Each row of the table is one of 10 crystals that contain fluorine, and the columns give the maximum zone-centre phonon frequency without LO shift and band gap. These numbers were not measured but calculated, with WC in SIESTA 5.4.2.

```
crystal         structure  max. phonon at Γ, no LO shift (cm⁻¹)  band gap (eV)
InCuNF               P3m1                                570.72          0.000
SnBiF               P-6m2                                110.99          0.000
VTeF2              P4/mmm                                603.86          0.000
Ag5Cl4F            I4/mmm                                271.97          0.341
CsCdF3   cubic perovskite                                399.88          3.298
CsSrF3   cubic perovskite                                369.22          6.396
BaSrF4             P4/mmm                                345.91          6.677
CsCaF3   cubic perovskite                                387.96          7.208
CaF2             fluorite                                332.41          7.287
CsKHfF6              P3m1                                589.98          7.447
```

Of all the crystals in the table, VTeF2 has the highest maximum zone-centre phonon frequency without LO shift, at 603.86 cm⁻¹, and SnBiF has the lowest maximum zone-centre phonon frequency without LO shift, at 110.99 cm⁻¹. Sorting the crystals by maximum zone-centre phonon frequency without LO shift does not bring any order into the band gap. In this table, the two properties are not clearly related.